Values of mean nearest-neighbour distance, work function and surface energy in films that contain aluminium

Below you will find 10 films that contain aluminium, each with its mean nearest-neighbour distance, work function and surface energy as calculated in VASP 6.6.1 with PBE.

| crystal | crystal structure | film | mean nearest-neighbour distance (Å) | work function (eV) | surface energy (J/m²) |
|---|---|---|---|---|---|
| GaAlN2(11-20) | R-3m | 7.4 Å | 1.994 | 4.605 | 2.34 |
| Al2CoNi(100) | I4/mmm | 6.1 Å | 2.452 | 4.821 | 1.75 |
| Al4CuIr(100) | I422 | 12.1 Å | 2.509 | 4.248 | 1.48 |
| Al4CuPt(100) | I422 | 12.3 Å | 2.531 | 4.290 | 1.34 |
| Al2NiPt(110) | Pmmm | 4.2 Å | 2.505 | 4.905 | 1.31 |
| MgAl2(100) | Cmcm | 8.3 Å | 2.874 | 4.056 | 0.84 |
| Al2Si(10-10) | CdI2 type | 22.2 Å | 2.707 | 4.194 | 0.83 |
| MgAl4(10-11) | R-3m | 10.1 Å | 2.767 | 3.921 | 0.82 |
| Al2PN(10-10) | R-3m | 4.6 Å | 2.005 | 4.858 | 0.50 |
| AlAs(001) | rock salt | 15.9 Å | 2.587 | 4.681 | 0.38 |

As a rough guide, the crystals whose work function is larger are mostly the ones whose mean nearest-neighbour distance is smaller. The tendency does not hold for Al2NiPt(110) and GaAlN2(11-20). Although Al2NiPt(110) has a larger work function (4.905 eV against 4.605 eV), its mean nearest-neighbour distance (2.505 Å) is larger than that of GaAlN2(11-20) (1.994 Å). MgAl2(100) has the largest mean nearest-neighbour distance in the table, at 2.874 Å. The smallest mean nearest-neighbour distance belongs to GaAlN2(11-20), at 1.994 Å.